Density of states near the Fermi level and formation energy in crystals that contain chromium, calculated values

Below are 20 crystals that contain chromium. For each, the table gives density of states near the Fermi level and formation energy as calculated with PBEsol in VASP.

| crystal | structure | DOS within 0.2 eV of the Fermi level (states/eV per atom) | formation energy (eV/atom) |
|---|---|---|---|
| Nb2CrWN4 | Amm2 | 0.385 | -0.950 |
| Cr5W3 | Cmm2 | 0.704 | 0.130 |
| NbCr4N5 | Immm | 0.683 | -0.663 |
| VCrB2 | Amm2 | 0.551 | -0.743 |
| CrNiB8 | P2/m | 0.260 | -0.165 |
| Cr6CdGe | Pm-3 | 0.694 | 0.197 |
| CrSn2 | P6_422 | 0.706 | 0.337 |
| Cr6CoMo | P-6m2 | 1.673 | 0.389 |
| NbCrMo2N4 | P2/m | 0.537 | -0.781 |
| CrW | Cmmm | 0.673 | 0.122 |
| CrMoC2S2 | P2/m | 0.496 | 0.463 |
| Ta3Cr5 | P4/mmm | 0.607 | 0.011 |
| TaCrH | Amm2 | 0.606 | -0.024 |
| HfTi3CrN5 | I4mm | 0.365 | -1.661 |
| ZrCrMo2 | P2/m | 0.804 | 0.160 |
| CrGe | P2_13 | 0.974 | -0.049 |
| Ta2CrC3 | P-3m1 | 0.394 | -0.387 |
| Cr4AlGaB4 | Cmmm | 0.557 | -0.442 |
| ZrHf2Cr2N5 | R3m | 0.316 | -1.357 |
| NbCrC | P3m1 | 0.473 | -0.276 |

For density of states near the Fermi level, the top value is 1.673 states/eV per atom, for Cr6CoMo. The bottom value is 0.260 states/eV per atom, for CrNiB8. There is a tendency here. Crystals with a higher density of states near the Fermi level usually have a higher formation energy. An example that breaks the trend is CrGe, whose density of states near the Fermi level of 0.974 states/eV per atom is higher than the 0.496 states/eV per atom of CrMoC2S2, but whose formation energy of -0.049 eV/atom is lower than the 0.463 eV/atom of CrMoC2S2. The mean density of states near the Fermi level is 0.878 states/eV per atom over the 4 crystals that contain molybdenum. Over the others it is 0.559 states/eV per atom. Compare NbCr4N5 with Cr6CdGe. Density of states near the Fermi level: 0.683 states/eV per atom and 0.694 states/eV per atom, nearly the same. Formation energy: -0.663 eV/atom and 0.197 eV/atom, clearly different.